### Results for films that contain vanadium: density of states near the Fermi level and work function

The table lists the density of states near the Fermi level and work function of 14 films that contain vanadium. I calculated all values with HSE06 in the unnamed plane-wave code. The crystal structures used here had been relaxed beforehand with r2SCAN.

```
crystal	crystal structure	film	DOS within 0.2 eV of the Fermi level (states/eV per atom)	work function (eV)
VO2(110)	rutile	9.6 Å	0.1	6.269
V8N(100)	P4_2/mnm	8.6 Å	0.6	4.815
VRu(110)	CsCl type	4.2 Å	0.7	4.807
V8Au(110)	I4/mmm	18.8 Å	0.8	4.633
V3Cu2(001)	I4/mmm	6.9 Å	0.9	4.578
VGe2(11-20)	P6_222	4.0 Å	0.5	4.511
V2Ru3Ge2(11-20)	R3m	4.1 Å	0.2	4.471
VSi2(11-20)	P6_222	5.3 Å	0.3	4.358
V4Pd5(001)	I4/mmm	5.5 Å	0.6	4.317
VMo4Si2Ge(101)	I4/mcm	8.6 Å	0.5	4.274
VRh8(100)	I4/mmm	8.0 Å	0.8	4.268
V6Mo(11-20)	R-3	16.7 Å	1.0	4.149
V3Al2WC2(11-20)	P3m1	7.3 Å	0.3	3.841
TiV2C2(11-20)	R-3m	5.9 Å	0.3	3.472
```

Knowing the work function of a crystal in this set says little about its density of states near the Fermi level. Although V3Cu2(001) and VGe2(11-20) match closely in work function (4.578 eV against 4.511 eV), their density of states near the Fermi level is clearly different (0.9 states/eV per atom against 0.5 states/eV per atom).